**Distance to the site's neighbours and change in volume per atom across point defects in crystals that contain sulfur**

We calculated the distance to the site's neighbours and change in volume per atom of 17 point defects in crystals that contain sulfur with MACE-MPA-0, using MACE, and collect the values below.

\begin{tabular}{lrrrr}
\hline
crystal & crystal structure & defect & mean distance to neighbours (Å) & change in volume (\%) \\
\hline
Zr2CS & P6\_3/mmc & P-doped, cell of 32 atoms & 2.6653 & 0.01 \\
ZnS & P6\_3mc & Ir-doped, cell of 48 atoms & 2.3380 & -0.31 \\
Ti3SeS2 & P-6m2 & Mn-doped, cell of 24 atoms & 2.5808 & 0.74 \\
Cd5SeS4 & R3m & As-doped, cell of 30 atoms & 2.6103 & 1.08 \\
NaS & P6\_3/mmc & Br-doped, cell of 32 atoms & 2.8966 & 3.54 \\
Mg2SeS & R-3m & Br-doped, cell of 32 atoms & 2.8184 & 1.27 \\
Pb2SeS & C2/m & 25\% Al & 2.6186 & -9.57 \\
Ag2S & Cmcm & Sb-doped, cell of 24 atoms & 2.8050 & 1.15 \\
BaZnSO & Cmcm & 12.5\% In & 2.1028 & 1.83 \\
Ga2CS & P3m1 & 25\% Cd, +2\% biaxial strain in the (0001) plane & 2.2315 & 4.01 \\
Ga2TeS2 & I4\_1md & As-doped, cell of 30 atoms & 2.4467 & 1.65 \\
ScS & R-3m & 25\% Ti, +3\% biaxial strain in the (111) plane & 2.6193 & -2.27 \\
Ga4CdBi4S & Cm & Hg-doped, cell of 30 atoms & 2.8891 & 1.22 \\
ReMoTe2S2 & Imm2 & N-doped, cell of 24 atoms & 2.0322 & -0.24 \\
KCrP2S7 & C2 & 14.3\% As & 2.2393 & 1.77 \\
CdCu2SiS4 & Pmn2\_1 & Ga-doped, cell of 32 atoms & 2.4048 & -1.70 \\
Zn4Se3S & Cm & 16.7\% As & 2.4287 & 0.36 \\
\hline
\end{tabular}

Sorting the crystals by distance to the site's neighbours gives no recognizable pattern in the change in volume per atom. The change in volume per atom spans from −9.57 % for Pb2SeS with 25% Al to 4.01 % for Ga2CS with 25% Cd. Pb2SeS with 25% Al and ScS with 25% Ti nearly match in distance to the site's neighbours (2.6186 Å and 2.6193 Å). In change in volume per atom they are clearly apart, with −9.57 % for Pb2SeS with 25% Al and −2.27 % for ScS with 25% Ti.